Crystals that contain titanium: effective hole masses

This entry covers 9 crystals that contain titanium. Their effective hole masses were calculated with PBEsol+U, using Quantum ESPRESSO 7.5. The crystal structures had been relaxed with PBEsol before these calculations. The mean atomic mass needs no calculation. The formula fixes it.

\begin{tabular}{lrr}
\hline
crystal & mean atomic mass (u) & hole mass (mₑ) \\
\hline
TiC2O6 (C222) & 19 & 1.98 \\
Mg4TiSiO8 (F-43m) & 22 & 2.18 \\
TiSiO4 (Cmmm) & 23 & 1.74 \\
MgTiO3 (R3m) & 24 & 1.46 \\
Mg2TiSnO6 (R3) & 31 & 1.77 \\
Sr2TiO4 (I4/mmm) & 41 & 1.44 \\
TiSnO3 (P4mm) & 43 & 0.46 \\
SrHfTiPbO6 (Pmm2) & 62 & 0.55 \\
HfTiPb2O6 (Imm2) & 74 & 0.50 \\
\hline
\end{tabular}

The effective hole mass ranges from 0.46 mₑ for TiSnO3 to 2.18 mₑ for Mg4TiSiO8. Where the effective hole mass is larger, the mean atomic mass is mostly lower. Mg4TiSiO8 and TiC2O6 do not fit the tendency. The effective hole mass is 2.18 mₑ for Mg4TiSiO8 and 1.98 mₑ for TiC2O6. The mean atomic mass is 22 u for Mg4TiSiO8 and 19 u for TiC2O6, so the mean atomic mass of Mg4TiSiO8 is higher. Averaged over the 3 crystals that contain magnesium, the effective hole mass is 1.80 mₑ. Averaged over all others, it is 1.11 mₑ.

Some of these crystals exist only on paper. The calculations do not tell which of them can be made.